### Calculated electron affinity, ionisation energy and band gap of films with (11-20) faces

The following table reports the electron affinity, ionisation energy and band gap of 10 films with (11-20) faces. All values were computed at the rSCAN level with VASP. All structures used here were relaxed beforehand with PBE.

<table>
<tr><th>crystal</th><th>crystal structure</th><th>film</th><th>electron affinity (eV)</th><th>ionisation energy (eV)</th><th>band gap (eV)</th></tr>
<tr><td>AlP(11-20)</td><td>wurtzite</td><td>7.8 Å</td><td>3.947</td><td>6.186</td><td>2.24</td></tr>
<tr><td>SiPbC2(11-20)</td><td>P3m1</td><td>5.1 Å</td><td>4.382</td><td>4.805</td><td>0.42</td></tr>
<tr><td>ZnBeO2(11-20)</td><td>P3m1</td><td>7.4 Å</td><td>3.388</td><td>6.317</td><td>2.93</td></tr>
<tr><td>GaAlN2(11-20)</td><td>R3m</td><td>7.9 Å</td><td>3.716</td><td>5.903</td><td>2.19</td></tr>
<tr><td>In6BiSb3As2(11-20)</td><td>–</td><td>7 Å, As at the surface</td><td>4.435</td><td>4.960</td><td>0.53</td></tr>
<tr><td>Al5As3P2(11-20)</td><td>R3m</td><td>8.0 Å</td><td>4.295</td><td>5.838</td><td>1.54</td></tr>
<tr><td>HgCdTe2(11-20)</td><td>R3m</td><td>9.4 Å</td><td>4.249</td><td>5.422</td><td>1.17</td></tr>
<tr><td>MgZnO2(11-20)</td><td>R-3m</td><td>9.1 Å</td><td>3.593</td><td>5.130</td><td>1.54</td></tr>
<tr><td>GaInBiAs(11-20)</td><td>R3m</td><td>8.9 Å</td><td>4.002</td><td>4.689</td><td>0.69</td></tr>
<tr><td>Al5As2P3(11-20)</td><td>R3m</td><td>7.9 Å</td><td>4.321</td><td>5.909</td><td>1.59</td></tr>
</table>

Crystals with a larger band gap tend to have a higher ionisation energy as well. One departure from the trend involves GaAlN2(11-20) and Al5As2P3(11-20): GaAlN2(11-20) has the larger band gap of the two (2.19 eV versus 1.59 eV) but the lower ionisation energy (5.903 eV versus 5.909 eV). The largest band gap in the table is that of ZnBeO2(11-20), at 2.93 eV, whereas SiPbC2(11-20), at 0.42 eV, has the smallest.